Calculated maximum gap near the Fermi level and maximum atomic spin moment for point defects in crystals that contain zinc

Using the unnamed code with HSE06, we computed the maximum gap near the Fermi level and maximum atomic spin moment of 15 point defects in crystals that contain zinc. The table summarizes the results. Structural relaxation was done separately, with r2SCAN.

```
crystal     crystal structure                                       defect  max. gap near the Fermi level (eV)  max. spin moment of an atom (μB)
ZnS               zinc blende                    B-doped, cell of 54 atoms                                 2.9                             0.090
Mg2ZnO3                  P2/m                   Li-doped, cell of 48 atoms                                 4.5                             0.150
ZnSiN2                  I-42d                   Li-doped, cell of 32 atoms                                 4.1                             0.170
Ba3ZnN2O               P4/mmm                   Si-doped, cell of 28 atoms                                 0.9                             0.197
Zn4SeS3                 P-43m                   Ga-doped, cell of 32 atoms                                 2.0                             0.218
Ba2ZnAsN               P2_1/m             N interstitial, cell of 31 atoms                                 1.2                             0.218
ZnGeN2                 Pna2_1                   Ag-doped, cell of 32 atoms                                 1.8                             0.305
Mg2ZnCd2S5               Imm2                   As-doped, cell of 30 atoms                                 1.3                             0.389
ZnAg2I4                Pmn2_1                   Bi-doped, cell of 28 atoms                                 1.4                             0.450
ZnMoO4                      –             B-doped, sheet, cell of 36 atoms                                 2.7                             0.502
Sr2ZnMoO6                I4/m    O vacancy (6-fold site), cell of 29 atoms                                 2.0                             0.508
Cu2ZnSnSe4                I-4                   Ni-doped, cell of 40 atoms                                 0.3                             1.512
Zn2CdO3                Cmc2_1                   Ni-doped, cell of 24 atoms                                 1.2                             1.662
ZnH2O2                      –            Ni-doped, sheet, cell of 45 atoms                                 3.5                             1.732
ZnSe              zinc blende  middle pair of Fe dopants, cell of 54 atoms                                 2.4                             3.534
```

In this table, maximum gap near the Fermi level and maximum atomic spin moment show no clear relation. In this set, the maximum atomic spin moment is largest for ZnSe (middle pair of Fe dopants) (3.534 μB) and smallest for B-doped ZnS (0.090 μB).